Each of the 6 crystals of space group P3m1 that contain antimony in the table was calculated with RPBE in VASP 6.6.1, and the columns give the band gap and lattice parameter c that came out. Measured band gaps are usually larger than those obtained with RPBE.

| crystal | band gap (eV) | c (Å) |
|---|---|---|
| GaInSbP | 0.00 | 7.238 |
| MgSiSbN | 0.21 | 6.536 |
| Ag2AuSb | 0.00 | 9.702 |
| GaBSbP | 0.67 | 6.384 |
| GaInSb2 | 0.00 | 7.565 |
| AlBSbP | 0.74 | 6.420 |

MgSiSbN and AlBSbP have almost the same lattice parameter c, 6.536 Å and 6.420 Å, but their band gap differs clearly, 0.21 eV against 0.74 eV. If you compare two crystals from the table, the one with the larger lattice parameter c usually has the smaller band gap. The tendency does not hold for AlBSbP and GaBSbP. The lattice parameter c of AlBSbP is larger, 6.420 Å compared with 6.384 Å, but its band gap, 0.74 eV, is larger than that of GaBSbP, 0.67 eV. If we split the table into the 3 crystals that contain phosphorus and the rest, the mean band gap comes out at 0.47 eV and 0.07 eV respectively.